# Mean nearest-neighbour distance and surface energy across films that contain fluorine, computed values

Each of the 11 films that contain fluorine in the table was calculated with SevenNet-l3i5+D3(BJ) in SevenNet, and the columns give the mean nearest-neighbour distance and surface energy that came out.

| crystal | crystal structure | film | mean nearest-neighbour distance (Å) | surface energy (J/m²) |
|---|---|---|---|---|
| Sr2NF(11-20) | R-3m | 7.6 Å | 2.4326 | 1.067 |
| NaF(110) | rock salt | 13.1 Å | 2.2786 | 0.887 |
| BaLiTeF(100) | P4/nmm | 6.7 Å | 2.5965 | 0.705 |
| BeF2(10-11) | P6_222 | 6.6 Å | 1.5136 | 0.676 |
| YF3(010) | Pnma | 6.9 Å | 2.2622 | 0.656 |
| MgZnF4(100) | Cmmm | 6.7 Å | 1.9776 | 0.607 |
| KSrCO3F(11-20) | P-6m2 | 13.1 Å | 1.8319 | 0.561 |
| KF(001) | rock salt | 8.1 Å | 2.6610 | 0.338 |
| Cd3Br4F2(100) | I4/mmm | 4.1 Å | 2.4066 | 0.254 |
| RbSbF6(11-20) | R-3 | 7.7 Å | 2.0312 | 0.187 |
| CsRbClF(110) | P4mm | 12.6 Å | 2.8599 | 0.170 |

Sr2NF(11-20) has the highest surface energy in the table, at 1.067 J/m², and CsRbClF(110) has the lowest surface energy, at 0.170 J/m². For this set of crystals there is no obvious connection between the surface energy and the mean nearest-neighbour distance.